Computed mean nearest-neighbour distance and surface energy: films with (11-20) faces

Using UPET with PET-OMAD-S+D3(BJ), we computed mean nearest-neighbour distance and surface energy for 12 films with (11-20) faces. The values follow.

```
crystal           crystal structure    film  mean nearest-neighbour distance (Å)  surface energy (J/m²)
Cd2PI(11-20)                   P3m1  10.9 Å                                2.549                  0.468
MgTe(11-20)                wurtzite   9.2 Å                                2.725                  0.505
Cd2SeS(11-20)                   R3m   8.4 Å                                2.493                  0.582
GaInSbAs(11-20)                P3m1   8.6 Å                                2.524                  0.721
Al2PN(11-20)                   P3m1   6.9 Å                                1.961                  0.842
Al2SbP(11-20)                   R3m  10.3 Å                                2.409                  0.894
AlGa2As2P(11-20)               P3m1   7.9 Å                                2.376                  1.022
AlGa2P3(11-20)                 P3m1   3.9 Å                                2.285                  1.029
Al2InP3(11-20)                 P3m1   6.0 Å                                2.360                  1.176
NaNbSe2(11-20)             P6_3/mmc   3.5 Å                                2.641                  1.309
CuScO2(11-20)                  R-3m   8.0 Å                                1.860                  1.513
TiSi3C4(11-20)                 P3m1   4.7 Å                                1.834                  2.891
```

Where the surface energy is higher, the mean nearest-neighbour distance is usually smaller. This does not hold for NaNbSe2(11-20) and Al2PN(11-20). Although NaNbSe2(11-20) has the higher surface energy (1.309 J/m² against 0.842 J/m²), its mean nearest-neighbour distance of 2.641 Å is larger than the 1.961 Å of Al2PN(11-20). MgTe(11-20) shows the largest mean nearest-neighbour distance here (2.725 Å), while TiSi3C4(11-20) shows the smallest (1.834 Å).